**Calculated maximum atomic spin moment, band gap on the k-point mesh, formation energy and volume per atom of crystals that contain barium**

This table lists the maximum atomic spin moment, band gap on the k-point mesh, formation energy and volume per atom of 12 crystals that contain barium, calculated with PBE+U in VASP. Zero stands for any gap under 0.1 eV.

| crystal | max. spin moment of an atom (μB) | gap on the k-point mesh (eV) | formation energy (eV/atom) | volume per atom (Å³) |
|---|---|---|---|---|
| Ba2LaMnO5 (P2_1) | 3.76 | 1.6 | −2.947 | 18.75 |
| BaV2Fe2O9 (Cmc2_1) | 4.19 | 1.9 | −2.207 | 15.12 |
| BaMn2B2O6 (I4/mcm) | 4.60 | 1.3 | −2.615 | 14.80 |
| Ba4CrRe2O12 (R-3m) | 2.82 | 0.0 | −2.740 | 13.96 |
| BaLa2Mn2O7 (Cmcm) | 3.99 | 0.0 | −3.028 | 13.83 |
| Ba2CaV2O7 (Cmc2_1) | 0.98 | 1.2 | −2.923 | 13.82 |
| BaLa2Fe2O7 (I4/mmm) | 4.18 | 2.9 | −2.910 | 13.70 |
| Ba5V3Ni2O15 (P-3m1) | 1.72 | 0.0 | −2.582 | 13.68 |
| BaInCo4O7 (Cmc2_1) | 2.91 | 0.4 | −1.723 | 13.49 |
| Ba2SrV3O9 (P1) | 1.79 | 0.9 | −2.898 | 13.11 |
| Ba4Cr3SnO12 (C2/m) | 2.15 | 0.6 | −2.538 | 13.04 |
| Ba3MgV2O9 (P-3m1) | 0.00 | 1.5 | −2.925 | 12.96 |

Among these, Ba2LaMnO5 has the largest volume per atom (18.75 Å³) and Ba3MgV2O9 has the smallest volume per atom (12.96 Å³). On the whole, a larger maximum atomic spin moment goes along with a larger volume per atom in this table. BaLa2Fe2O7 and Ba4CrRe2O12 go against the trend. With 4.18 μB against 2.82 μB, BaLa2Fe2O7 has the larger maximum atomic spin moment, yet its volume per atom of 13.70 Å³ is smaller than the 13.96 Å³ of Ba4CrRe2O12. The mean volume per atom is 15.79 Å³ across the 3 crystals that contain manganese, compared with 13.65 Å³ across the others.